# A table of films with (100) faces with their ionisation energy, minimum direct gap and electron affinity

The table below lists the ionisation energy, minimum direct gap and electron affinity of 9 films with (100) faces, all calculated with PBEsol in GPAW 26.7.0. All crystal structures were first relaxed with LDA, and the calculations were then done on those structures.

| crystal | crystal structure | film | ionisation energy (eV) | minimum direct gap (eV) | electron affinity (eV) |
|---|---|---|---|---|---|
| GaInSb2(100) | Pmn2_1 | 8.8 Å | 4.815 | 1.3 | 3.84 |
| GaTlSe2(100) | I4/mcm | 11.7 Å | 5.352 | 0.5 | 4.84 |
| PbClF(100) | P4/nmm | 10.0 Å | 6.229 | 3.5 | 2.86 |
| GaCu2BSe4(100) | I-4 | 13.3 Å | 4.964 | 0.5 | 4.68 |
| Si2GeC(100) | Pmn2_1 | 6.7 Å | 4.835 | 0.7 | 4.52 |
| Li2HfO3(100) | C2/m | 9.3 Å | 6.012 | 4.6 | 1.97 |
| YBiTeO2(100) | I4mm | 7.8 Å | 3.975 | 1.3 | 2.68 |
| Sc2SeS2(100) | I-4m2 | 7.6 Å | 5.689 | 0.4 | 5.25 |
| ZrTiO4(100) | I-4m2 | 5.8 Å | 6.687 | 2.7 | 4.18 |

Comparing the columns, crystals with a larger electron affinity mostly have a smaller minimum direct gap. A departure from this is found for ZrTiO4(100) and YBiTeO2(100). Although the electron affinity of ZrTiO4(100) is larger (4.18 eV versus 2.68 eV), its minimum direct gap is larger (2.7 eV versus 1.3 eV). If we pick out the 3 crystals that contain selenium, their mean minimum direct gap is 0.5 eV, compared with 2.4 eV for the remaining ones.